### Table of Poisson's ratio and volume per atom for crystals that contain boron

The following table covers 9 crystals that contain boron and gives their Poisson's ratio and volume per atom as calculated with PET-OMat-S in UPET.

| crystal | structure | Poisson's ratio | volume per atom (Å³) |
|---|---|---|---|
| LuBO3 | R-3c | 0.30 | 11.32 |
| ZnFeB8 | C2/m | 0.26 | 8.16 |
| Al3GaB2As6 | Cm | 0.24 | 20.09 |
| FeNiB8 | C2/m | 0.27 | 7.55 |
| La3Fe4Ru4B6 | Fmm2 | 0.33 | 13.20 |
| B3P2N | P3m1 | 0.19 | 9.83 |
| InBP2 | R3m | 0.27 | 18.28 |
| La3AlB | Pm-3m | 0.34 | 29.54 |
| NiPdB2 | Pmn2_1 | 0.38 | 9.37 |

We see no clear trend linking the Poisson's ratio to the volume per atom in these data. NiPdB2 has the highest Poisson's ratio in the table, at 0.38, and B3P2N the lowest, at 0.19.